This brief covers 18 crystals that contain sulfur. The bulk modulus and volume per atom in the table come from my PBEsol calculations in VASP 6.6.1.

```
crystal            bulk modulus (GPa)  volume per atom (Å³)
IrSbS (P2_13)                   161.9                  18.2
Hg6SeS5 (P3m1)                   58.2                  26.1
BeHgS2 (R3m)                     70.2                  19.3
NaGaS2 (I-42d)                   35.9                  22.4
ZnHgS2 (P4/mmm)                  89.6                  18.4
Zn4TeS3 (P3m1)                   68.3                  21.3
ZnCuS2 (P-4m2)                   85.9                  18.0
ZnHgS2 (P-4m2)                   69.0                  22.2
Pb2SeS (Pmmn)                    56.8                  27.1
Ga2Cu2TeS3 (C2)                  76.6                  20.2
BeAg2SnS4 (I-42m)                70.1                  20.5
Cd3Hg3Se5S (P3m1)                52.8                  28.1
MgCd2TeS2 (P3m1)                 50.4                  27.1
Zn2Cd2Se3S (Fmm2)                60.9                  24.3
Sn2Pb3Se3S2 (R3m)                56.1                  26.4
BeCd3SeS3 (R3m)                  65.7                  22.9
Zn2InCuS4 (I-42m)                77.4                  20.0
AlAgS2 (I-42d)                   74.6                  20.7
```

I see a tendency for a larger volume per atom to go with a lower bulk modulus. It is not without exceptions. I note an exception in Pb2SeS and NaGaS2. The volume per atom is 27.1 Å³ for Pb2SeS and 22.4 Å³ for NaGaS2, and the bulk modulus is 56.8 GPa and 35.9 GPa, so the bulk modulus of Pb2SeS is higher. I find the highest bulk modulus for IrSbS (161.9 GPa) and the lowest for NaGaS2 (35.9 GPa).